Change in volume per atom, distance to the site's neighbours and density of states near the Fermi level of point defects in crystals that contain germanium

For 7 point defects in crystals that contain germanium, the change in volume per atom, distance to the site's neighbours and density of states near the Fermi level were obtained from PBE+D3(BJ) calculations carried out in CP2K, and the results are compiled below.

| crystal | crystal structure | defect | change in volume (%) | mean distance to neighbours (Å) | DOS within 0.4 eV of the Fermi level (states/eV per atom) |
|---|---|---|---|---|---|
| Si2Ge2Sn | R3m | 8.33% Ga | −0.25 | 2.453 | 0.098 |
| GeSn | R-3m | 12.5% P | 0.16 | 2.618 | 0.166 |
| Si3GeC2 | P3m1 | Sb-doped, cell of 24 atoms | 1.98 | 2.231 | 0.177 |
| Ge3Sn | P3m1 | Sb-doped, cell of 36 atoms | 1.73 | 2.776 | 0.151 |
| Sr2Al2GaGe | Pmm2 | Pb-doped, cell of 24 atoms | 1.99 | 2.686 | 0.354 |
| Ge2Sn | P-3m1 | B-doped, cell of 24 atoms | −3.89 | 2.215 | 0.137 |
| Rb2Zn3GeAs4 | C222 | 12.5% S | 0.38 | 2.541 | 0.166 |

The largest change in volume per atom is found for Pb-doped Sr2Al2GaGe (1.99 %), the smallest for B-doped Ge2Sn (−3.89 %). As a general tendency, crystals whose density of states near the Fermi level is higher also have a larger change in volume per atom.

This tendency is not followed by GeSn with 12.5% P and Sb-doped Ge3Sn. Although the density of states near the Fermi level of GeSn with 12.5% P is higher (0.166 states/eV per atom against 0.151 states/eV per atom), its change in volume per atom of 0.16 % is smaller than the 1.73 % of Sb-doped Ge3Sn. For the 4 crystals that contain tin, the change in volume per atom averages −0.56 %, against 1.45 % for all other entries.